### Calculated shear modulus, effective electron mass, bulk modulus and density for crystals of four elements

Here are 9 crystals of four elements with their shear modulus, effective electron mass, bulk modulus and density, calculated with PBE using the unnamed code.

| crystal | structure | shear modulus (GPa) | electron mass (mₑ) | bulk modulus (GPa) | density (g/cm³) |
|---|---|---|---|---|---|
| Li2TaVO6 | R-3 | 97 | 0.6 | 149.25 | 5.618 |
| Ca2ZrTiO6 | P4/mmm | 91 | 0.6 | 164.61 | 4.051 |
| Mg2HfSiO6 | R3 | 88 | 0.5 | 152.19 | 5.676 |
| HfSi4PbN8 | P1 | 88 | 0.4 | 148.62 | 6.297 |
| SrSn2PbO6 | Fm-3m | 84 | 0.2 | 144.41 | 7.485 |
| Zn4AlInO7 | P6_3/mmc | 51 | 0.2 | 144.65 | 5.507 |
| GaIn3Cd2O8 | R-3m | 47 | 0.2 | 130.36 | 6.606 |
| RbKSn2O3 | R-3m | 19 | 0.3 | 23.50 | 4.102 |
| Sr2NbBiO6 | Amm2 | 13 | 1.4 | 39.06 | 3.974 |

Crystals with a higher density mostly have a smaller effective electron mass, though not in every case. HfSi4PbN8 doesn't follow this. Its density is higher than that of Zn4AlInO7 (6.297 g/cm³ against 5.507 g/cm³), yet its effective electron mass, 0.4 mₑ, is larger than the 0.2 mₑ of Zn4AlInO7. Although Ca2ZrTiO6 and Sr2NbBiO6 are nearly matched in density (4.051 g/cm³ and 3.974 g/cm³), their effective electron mass is quite different, 0.6 mₑ for Ca2ZrTiO6 and 1.4 mₑ for Sr2NbBiO6.